Computed ionisation energy and electron affinity of selected films that contain scandium

Below are the ionisation energy and electron affinity of 12 films that contain scandium, each obtained from an r2SCAN calculation in VASP. All structures had been relaxed with PBEsol prior to the calculations.

```json
[
  {"crystal": "ScInN2(110)", "crystal structure": "P4/mmm", "film": "11.4 Å", "ionisation energy (eV)": 3.9, "electron affinity (eV)": 3.441},
  {"crystal": "Y6Sc3Al3Se4O14(11-20)", "crystal structure": "–", "film": "8 Å, Se at the surface", "ionisation energy (eV)": 7.1, "electron affinity (eV)": 4.135},
  {"crystal": "YScAlN3(11-20)", "crystal structure": "P3m1", "film": "6.4 Å", "ionisation energy (eV)": 3.4, "electron affinity (eV)": 1.690},
  {"crystal": "Sc2GeS4(100)", "crystal structure": "I-4m2", "film": "7.8 Å", "ionisation energy (eV)": 4.7, "electron affinity (eV)": 3.908},
  {"crystal": "Y2Sc3N5(110)", "crystal structure": "I4/mmm", "film": "9.3 Å", "ionisation energy (eV)": 3.3, "electron affinity (eV)": 2.864},
  {"crystal": "ScCuSe2(110)", "crystal structure": "I-42d", "film": "8.0 Å", "ionisation energy (eV)": 6.0, "electron affinity (eV)": 5.011},
  {"crystal": "ScInTeS(11-20)", "crystal structure": "–", "film": "7 Å, Te at the surface", "ionisation energy (eV)": 4.8, "electron affinity (eV)": 3.853},
  {"crystal": "YScInN3(001)", "crystal structure": "–", "film": "10 Å, Y at the surface", "ionisation energy (eV)": 2.9, "electron affinity (eV)": 2.052},
  {"crystal": "ScGaN2(11-20)", "crystal structure": "R3m", "film": "9.9 Å", "ionisation energy (eV)": 4.4, "electron affinity (eV)": 2.329},
  {"crystal": "ScGaInN3(11-20)", "crystal structure": "P3m1", "film": "6.3 Å", "ionisation energy (eV)": 4.6, "electron affinity (eV)": 4.457},
  {"crystal": "YScN2(110)", "crystal structure": "P4/mmm", "film": "11.7 Å", "ionisation energy (eV)": 3.3, "electron affinity (eV)": 2.914},
  {"crystal": "LuScNi2Sb2(11-20)", "crystal structure": "R3m", "film": "8.6 Å", "ionisation energy (eV)": 3.7, "electron affinity (eV)": 3.616}
]
```

A higher ionisation energy mostly goes with a larger electron affinity in this table. ScInTeS(11-20) runs against this: its ionisation energy is higher than that of ScGaInN3(11-20) (4.8 eV against 4.6 eV), yet its electron affinity is smaller (3.853 eV against 4.457 eV). Of all entries, Y6Sc3Al3Se4O14(11-20) shows the highest ionisation energy (7.1 eV) and YScInN3(001) the lowest ionisation energy (2.9 eV).